# Calculated band gaps of crystals that contain oxygen

The table below lists the band gaps of 9 crystals that contain oxygen, which we calculate with LDA in FLEUR. The crystal structures come from an earlier relaxation with PBE+D3(BJ). The column for mean atomic mass comes from the formula alone and not from the calculations.

| crystal | structure | band gap (eV) | mean atomic mass (u) |
|---|---|---|---|
| MgSnO2 | P4/nmm | 1.52 | 43.8 |
| TiHgCl2O2 | Pmm2 | 1.68 | 58.6 |
| In2Cd2O5 | P-3m1 | 0.34 | 59.4 |
| HfO2 | CdI2 type | 4.35 | 70.2 |
| InBrO | Pmmn | 1.81 | 70.2 |
| ZrPbBr2O2 | P4mm | 1.81 | 81.7 |
| HgO | P3_221 | 1.14 | 108.3 |
| PbO | Pbcm | 1.90 | 111.6 |
| Bi2TeSeO | R3m | 0.68 | 128.1 |

The band gap is largest for HfO2, at 4.35 eV, and smallest for In2Cd2O5, at 0.34 eV. Across the table, the mean atomic mass gives no clear indication of the band gap.